## Computed maximum atomic spin moment, Fermi velocity and density of states near the Fermi level of selected crystals of two elements

The maximum atomic spin moment, Fermi velocity and density of states near the Fermi level shown for the following 12 crystals of two elements were obtained by calculation, with optB86b-vdW as the method and VASP 6.6.1 as the code. The crystal structures had been relaxed with PBEsol before these calculations.

```
crystal   structure  max. spin moment of an atom (μB)  mean Fermi velocity (×10⁵ m/s)  DOS within 0.2 eV of the Fermi level (states/eV per atom)
MnAu2        I4/mmm                              3.78                            7.80                                                       0.33
FePd           C2/m                              2.83                            3.78                                                       0.67
MnCo      CsCl type                              2.72                            3.00                                                       0.93
FeCo           Cmmm                              2.53                            3.52                                                       0.93
FeNi           C2/m                              2.48                            2.64                                                       0.94
FeNi           R-3m                              2.38                            3.40                                                       0.94
Fe3Ni    Cu3Au type                              1.89                            2.41                                                       1.49
CoAg        WC type                              1.73                            2.97                                                       1.14
Ni3Pt    Cu3Au type                              0.66                            2.52                                                       1.64
NiRh           R-3m                              0.57                            3.07                                                       1.85
RuRe      CsCl type                              0.24                            3.89                                                       1.77
NiCu        WC type                              0.00                            3.41                                                       0.84
```

As a rule, the maximum atomic spin moment is smaller where the density of states near the Fermi level is higher, though the trend is not strict. The trend does not hold for Fe3Ni and NiCu. Although Fe3Ni has a higher density of states near the Fermi level (1.49 states/eV per atom versus 0.84 states/eV per atom), its maximum atomic spin moment is larger, at 1.89 μB compared with 0.00 μB. Of all entries, NiCu shows the smallest maximum atomic spin moment, 0.00 μB, while MnAu2 shows the largest, 3.78 μB.